The transverse speed of sound, estimated Vickers hardness and elastic constant C12 of crystals of space group P3m1

The table below gives the transverse speed of sound, estimated Vickers hardness and elastic constant C12 of 13 crystals of space group P3m1, calculated with SevenNet-l3i5 in SevenNet 0.13.0.

| crystal | transverse speed of sound (km/s) | estimated Vickers hardness (GPa) | C12 (GPa) |
|---|---|---|---|
| AlGa4InSb6 | 1.8 | 2 | 23.1 |
| In3SbAs2 | 1.8 | 3 | 31.9 |
| Si7Sn9 | 2.0 | 3 | 37.5 |
| Si2GeSn3 | 2.1 | 3 | 31.6 |
| Si7Sn5 | 2.5 | 4 | 37.9 |
| AlGa3In2P6 | 3.0 | 5 | 36.8 |
| GaB2As3 | 2.8 | 6 | 38.2 |
| Si11Sn | 3.9 | 6 | 53.6 |
| Si11C | 4.4 | 7 | 57.8 |
| GaB2SbP2 | 3.4 | 8 | 47.0 |
| AlGa4InN6 | 3.8 | 13 | 118.8 |
| GaAlN2 | 4.7 | 16 | 128.0 |
| Si7GeC8 | 5.9 | 19 | 150.1 |

On the whole, a higher estimated Vickers hardness goes with a higher transverse speed of sound. The tendency does not hold for GaB2SbP2 and Si11Sn. Here the crystal with the higher estimated Vickers hardness, GaB2SbP2 (8 GPa against 6 GPa), has the lower transverse speed of sound (3.4 km/s against 3.9 km/s). The 3 crystals that contain antimony have a mean transverse speed of sound of 2.3 km/s, against 3.5 km/s for the rest.